The table below covers 9 crystals that contain phosphorus. For each one it gives the formation energy, density and mean nearest-neighbour distance as I computed them with PET-MAD-S 1.6 in UPET 0.3.1.

```
crystal      structure  formation energy (eV/atom)  density (g/cm³)  mean nearest-neighbour distance (Å)
TaNb5P6             Cm                      -1.095             7.22                                 2.54
Hg2GeSnAs3P         P1                      -0.021             6.74                                 2.47
MoP2          P6_3/mmc                       0.289             5.85                                 2.41
In3AsPN           Imm2                      -0.151             5.68                                 2.40
GaIn2As2P           Cm                      -0.397             5.20                                 2.47
Sb2AsPF           C2/m                      -0.517             5.08                                 2.34
AlGa3As3P           Cm                      -0.502             4.60                                 2.41
AlGa3As2P2        P3m1                      -0.517             4.31                                 2.40
Al5GaAs3P2N         Cm                      -0.570             3.53                                 2.24
```

As a rough trend, the entries with a higher density also have a larger mean nearest-neighbour distance. One case that doesn't fit is MoP2 compared with GaIn2As2P. The density of MoP2 is 5.85 g/cm³ and that of GaIn2As2P is 5.20 g/cm³, but the mean nearest-neighbour distance of MoP2 (2.41 Å) is smaller than the 2.47 Å of GaIn2As2P. Likewise, In3AsPN has a higher density than AlGa3As3P (5.68 g/cm³ compared with 4.60 g/cm³), and still its mean nearest-neighbour distance is smaller, at 2.40 Å compared with 2.41 Å. Of all the entries, TaNb5P6 comes out with the largest mean nearest-neighbour distance (2.54 Å), while the smallest mean nearest-neighbour distance belongs to Al5GaAs3P2N (2.24 Å).